The shear modulus, volume per atom and Debye temperature of crystals of space group Cm that contain arsenic

Below are calculated values of the shear modulus, volume per atom and Debye temperature for 15 crystals of space group Cm that contain arsenic. The method is MACE-MPA-0, and the program is MACE 0.3.16.

```
crystal,shear modulus (GPa),volume per atom (Å³),elastic Debye temperature (K)
In12BiSb4AsP6,17.46,30.87,194.6
In4Sb2AsP,18.28,32.01,196.2
Al2InSb2As,22.63,29.34,239.3
AlGa5In2As8,27.34,25.10,266.2
Al2GaInSbAs3,26.94,26.41,270.3
Ga5SbAs4,29.27,24.80,271.0
AlGa3In2As5P,28.65,25.08,277.2
Al2BSb2As,27.83,23.47,289.0
AlGaInAsP2,34.07,23.50,334.5
Al8In2Sb2As3P5,32.27,24.00,341.1
Al3GaInAs3P2,35.02,23.39,347.8
TaNbAs4,79.66,18.14,380.3
Nb2AsP3,77.34,16.44,471.2
YAs3O8,72.38,11.55,533.4
AlB5As2P4,63.12,13.54,581.9
```

The Debye temperature and the shear modulus tend to rise together. Where the Debye temperature is higher, the shear modulus is mostly higher too. AlB5As2P4 does not fit the pattern when set beside TaNbAs4. Its Debye temperature is higher (581.9 K against 380.3 K). Its shear modulus is lower (63.12 GPa against 79.66 GPa). The mean shear modulus is 26.96 GPa for the 9 crystals that contain indium. It is 58.27 GPa for the remaining crystals. The shear modulus is highest for TaNbAs4, with 79.66 GPa. It is lowest for In12BiSb4AsP6, with 17.46 GPa.